The following table summarizes the outward shift of the neighbours and defect formation energy calculated for 11 point defects in crystals that contain aluminium, where every calculation used PET-OMAD-S in UPET.

| crystal | crystal structure | defect | mean outward shift of neighbours (Å) | defect formation energy (eV) |
|---|---|---|---|---|
| SrAl2Si2 | P-3m1 | Sr-on-Al antisite, cell of 45 atoms | 0.25 | 1.684 |
| AlMoB | Cmcm | Al-on-B antisite, cell of 30 atoms | 0.15 | 2.741 |
| ScAl2InN4 | P2/m | In-on-Al antisite (site 1 of 2), cell of 32 atoms | 0.12 | 3.799 |
| Al4Co2CuRu | I4/mmm | Cu-on-Ru antisite, cell of 32 atoms | 0.01 | 0.923 |
| AlCu | R-3m | Cu vacancy, cell of 31 atoms | 0.00 | 0.806 |
| Nb6AlIn | Pm-3 | Al vacancy, cell of 31 atoms | 0.00 | 3.675 |
| Be4AlCu | Imm2 | Be-on-Al antisite, −4.5% biaxial strain in the (110) plane, cell of 36 atoms | -0.04 | -0.135 |
| AlGa5Sb6 | C222 | Al-on-Sb antisite (next to 1 Al and 3 Ga), cell of 24 atoms | -0.12 | 1.777 |
| Al4CuRu | P4/mmm | Ru-on-Al antisite, cell of 24 atoms | -0.16 | 0.701 |
| Al13Os4 | C2/m | Al vacancy (site 2 of 7), cell of 33 atoms | -0.16 | 0.204 |
| AlSb | – | Al vacancy, sheet, cell of 35 atoms | -0.18 | 0.142 |

A higher defect formation energy is mostly found in crystals whose outward shift of the neighbours is also larger. For the Sr-on-Al antisite in SrAl2Si2 and the Al vacancy in Nb6AlIn the tendency does not hold. With 0.25 Å, the outward shift of the neighbours of the Sr-on-Al antisite in SrAl2Si2 is larger than the 0.00 Å of the Al vacancy in Nb6AlIn, yet its defect formation energy, 1.684 eV, is lower than 3.675 eV. A further exception concerns the Cu vacancy in AlCu and the Al-on-Sb antisite in AlGa5Sb6: although the Cu vacancy in AlCu has the larger outward shift of the neighbours (0.00 Å against -0.12 Å), its defect formation energy of 0.806 eV is lower than the 1.777 eV found for the Al-on-Sb antisite in AlGa5Sb6. Defect energies are for neutral defects and for atoms exchanged with the pure elements.